For this exercise we calculated the band gap, ionisation energy and electron affinity of 8 films that contain germanium with PBE+D3(BJ), using GPAW, and collected the results in the table. Keep in mind that the geometries come from a PBE relaxation carried out beforehand.

| crystal | crystal structure | film | band gap (eV) | ionisation energy (eV) | electron affinity (eV) |
|---|---|---|---|---|---|
| GeC(10-10) | wurtzite | 14.1 Å, H-capped | 2.52 | 4.36 | 1.8 |
| Ge3Sn(11-20) | R3m | 8.5 Å, H-capped | 0.73 | 4.38 | 3.7 |
| SiGeN2O(010) | Cc | 5.7 Å | 2.08 | 6.16 | 4.1 |
| SiGeO4(110) | C222_1 | 15.2 Å | 4.12 | 8.22 | 4.1 |
| Ge2N2O(010) | Cmc2_1 | 5.8 Å | 1.61 | 6.25 | 4.6 |
| Ge3SeO5(001) | – | 11 Å, Se at the surface | 1.25 | 6.32 | 5.1 |
| GeSnO4(010) | P2_12_12 | 5.1 Å | 0.74 | 7.20 | 6.5 |
| GeO2(001) | rutile | 10.2 Å | 0.44 | 6.94 | 6.5 |

Compare the ionisation energy with the electron affinity: where one is higher, the other is usually larger too. Compare SiGeO4(110) with Ge3SeO5(001). Although SiGeO4(110) has the higher ionisation energy of the two (8.22 eV against 6.32 eV), its electron affinity of 4.1 eV is smaller than the 5.1 eV of Ge3SeO5(001). The ionisation energy ranges from 4.36 eV for GeC(10-10) to 8.22 eV for SiGeO4(110).